# Estimated Vickers hardness, density and bulk modulus of crystals of space group Imm2

The table below lists the estimated Vickers hardness, density and bulk modulus of 10 crystals of space group Imm2, and every value in it was calculated with PET-MAD-S 1.6 in UPET 0.3.1.

| crystal | estimated Vickers hardness (GPa) | density (g/cm³) | bulk modulus (GPa) |
|---|---|---|---|
| Ga3AsN2 | 10.7 | 5.984 | 128.13 |
| Ga5P4N | 8.8 | 4.446 | 91.32 |
| Al5SbP4 | 6.3 | 2.863 | 71.61 |
| GeSn5C4 | 9.6 | 6.635 | 106.25 |
| Al5P4N | 8.8 | 2.504 | 94.54 |
| Ga3AsP2 | 6.9 | 4.549 | 71.86 |
| Ga2InSbAs2 | 4.7 | 5.496 | 54.26 |
| Al3Ga2P4N | 8.7 | 3.280 | 91.07 |
| AlGa6InSb6As2 | 4.2 | 5.294 | 49.92 |
| Al2In3P5 | 5.5 | 3.911 | 69.66 |

There is a clear trend between the bulk modulus and the estimated Vickers hardness. On the whole, the crystals with a higher bulk modulus also show a higher estimated Vickers hardness. Reading down the column, we find that the estimated Vickers hardness is highest for Ga3AsN2, at 10.7 GPa, and lowest for AlGa6InSb6As2, at 4.2 GPa. Averaged over the 3 crystals that contain indium, the estimated Vickers hardness is 4.8 GPa. For all the other crystals, the average is 8.5 GPa.